# Distance to the site's neighbours and density of states near the Fermi level of point defects in crystals that contain platinum

Listed here are 9 point defects in crystals that contain platinum together with their distance to the site's neighbours and density of states near the Fermi level, each value having been calculated at the PBE level in VASP 6.6.1.

| crystal | crystal structure | defect | mean distance to neighbours (Å) | DOS within 0.4 eV of the Fermi level (states/eV per atom) |
|---|---|---|---|---|
| Hg4Pt | Im-3m | 25% Mg | 2.66 | 0.209 |
| ZnPt6Sn | P4/mmm | Ga-doped, cell of 32 atoms | 2.81 | 0.614 |
| PdPtSi2 | Cc | 12.5% Ga | 2.66 | 0.252 |
| Ni2PtIrSi4 | Pm | 25% Pd, −1% biaxial strain in the (100) plane | 2.64 | 0.275 |
| LiPt7 | Fm-3m | Ag-doped, cell of 32 atoms | 2.80 | 1.010 |
| Fe2Ni2PdPt3 | Cmmm | 16.7% Au | 2.72 | 0.976 |
| PtIr3 | Cmmm | Ag-doped, cell of 32 atoms | 2.78 | 1.220 |
| Li2PtOsO6 | R-3 | V-doped, cell of 40 atoms | 1.89 | 0.334 |
| GaPt | P2_13 | Si-doped, cell of 32 atoms | 2.58 | 0.180 |

As a rule, those crystals whose distance to the site's neighbours is larger also have a density of states near the Fermi level that is higher. Not every pair follows the trend. Hg4Pt with 25% Mg, whose distance to the site's neighbours is larger than that of V-doped Li2PtOsO6 (2.66 Å versus 1.89 Å), has a density of states near the Fermi level of 0.209 states/eV per atom, which is lower than the 0.334 states/eV per atom found for V-doped Li2PtOsO6.